### Crystals that contain carbon: densities of states near the Fermi level

We calculated the densities of states near the Fermi level of 15 crystals that contain carbon with PBE, using Quantum ESPRESSO 7.5. The results are summarized in the table. Before these calculations, all structures were relaxed with PBEsol. The mean atomic mass comes from the formula of each crystal rather than from the calculations.

| crystal | structure | DOS within 0.2 eV of the Fermi level (states/eV per atom) | mean atomic mass (u) |
|---|---|---|---|
| Ti2V2CN | I-4m2 | 0.603 | 37.3 |
| Nb2Si3C5 | R3m | 0.239 | 33.0 |
| HfTiWC3 | P3m1 | 0.259 | 74.4 |
| Si3GeSnC3 | R3m | 0.137 | 39.0 |
| Zr2NbCN2 | I4mm | 0.305 | 52.6 |
| Sn5C3 | P-43m | 0.223 | 78.7 |
| Li2Sn2C3 | R3m | 0.328 | 41.0 |
| Ti2AlC | P6_3/mmc | 0.342 | 33.7 |
| TiC | rock salt | 0.147 | 29.9 |
| HfTi3CN3 | P4mm | 0.349 | 47.0 |
| Zr6CO | P312 | 0.708 | 71.9 |
| HfTaWC3 | P3m1 | 0.340 | 96.6 |
| NbMoCN | Pmm2 | 0.149 | 53.7 |
| NbWCN | P3m1 | 0.139 | 75.7 |
| Hf4TiCN4 | R3m | 0.308 | 83.0 |

There is no clear connection between the density of states near the Fermi level and the mean atomic mass of these crystals. Compare Zr2NbCN2 (density of states near the Fermi level 0.305 states/eV per atom, mean atomic mass 52.6 u) with Hf4TiCN4 (density of states near the Fermi level 0.308 states/eV per atom, mean atomic mass 83.0 u): the first property is nearly equal, the second is not.